The table below lists the band gap and refractive index of 12 crystals of two elements, which I calculated with PBE in Quantum ESPRESSO. Before these calculations I had relaxed all crystal structures with PBEsol. The mean atomic mass needs no calculation beyond the formula itself.

| crystal | structure | band gap (eV) | long-wavelength refractive index | mean atomic mass (u) |
|---|---|---|---|---|
| LiF | rock salt | 9.20 | 1.43 | 13 |
| CO2 | P4_12_12 | 6.65 | 1.80 | 15 |
| BeF2 | P6_222 | 8.20 | 1.32 | 16 |
| CaF2 | fluorite | 7.45 | 1.51 | 26 |
| TiO2 | I4_1/amd | 2.15 | 2.57 | 27 |
| MgS | rock salt | 2.82 | 2.33 | 28 |
| AlP | zinc blende | 1.59 | 2.85 | 29 |
| ZrO2 | I4_1/amd | 4.00 | 2.10 | 41 |
| ZrO2 | P4_2/nmc | 4.06 | 2.35 | 41 |
| GaN | NiAs type | 1.29 | 2.95 | 42 |
| GaP | zinc blende | 1.59 | 3.22 | 50 |
| CsH | rock salt | 2.27 | 1.78 | 67 |

I get the highest refractive index for GaP, at 3.22, and the lowest refractive index for BeF2, at 1.32. As a rule in this table, a higher refractive index goes together with a smaller band gap. ZrO2 (P4_2/nmc) and CsH go against this. ZrO2 (P4_2/nmc) has the higher refractive index of the two, 2.35 compared with 1.78, but its band gap, 4.06 eV, is larger than the 2.27 eV of CsH.